For 8 films with (010) faces, the mean nearest-neighbour distance and band gap given here were obtained from HSE06 calculations carried out with the unnamed code.

```
crystal            crystal structure    film  mean nearest-neighbour distance (Å)  band gap (eV)
Sr2MgSb2(010)                 Cmc2_1   8.8 Å                               3.0108            1.4
Pb7Se2S5(010)                   C2/m   8.5 Å                               2.7416            1.1
Mg2Cd3Te3Se2(010)                 Cm   8.9 Å                               2.6361            2.6
InCdAgSe3(010)                    Cm  10.7 Å                               2.5804            1.8
Zn4CdTeSe4(010)                 Imm2   6.2 Å                               2.4765            1.9
SrW2O6(010)                     C2/m  17.6 Å                               1.9335            2.6
CdGeN2(010)                   Pna2_1   6.9 Å                               1.8953            2.2
CaO2(010)                       C2/c   7.1 Å                               1.7326            3.9
```

Among the entries, Sr2MgSb2(010) has the largest mean nearest-neighbour distance at 3.0108 Å, while CaO2(010) has the smallest, at 1.7326 Å. There is a general tendency for the mean nearest-neighbour distance to be smaller in crystals whose band gap is larger. Mg2Cd3Te3Se2(010) and Zn4CdTeSe4(010) go against this: Mg2Cd3Te3Se2(010) has the larger band gap of the two (2.6 eV against 1.9 eV), yet its mean nearest-neighbour distance is larger (2.6361 Å against 2.4765 Å).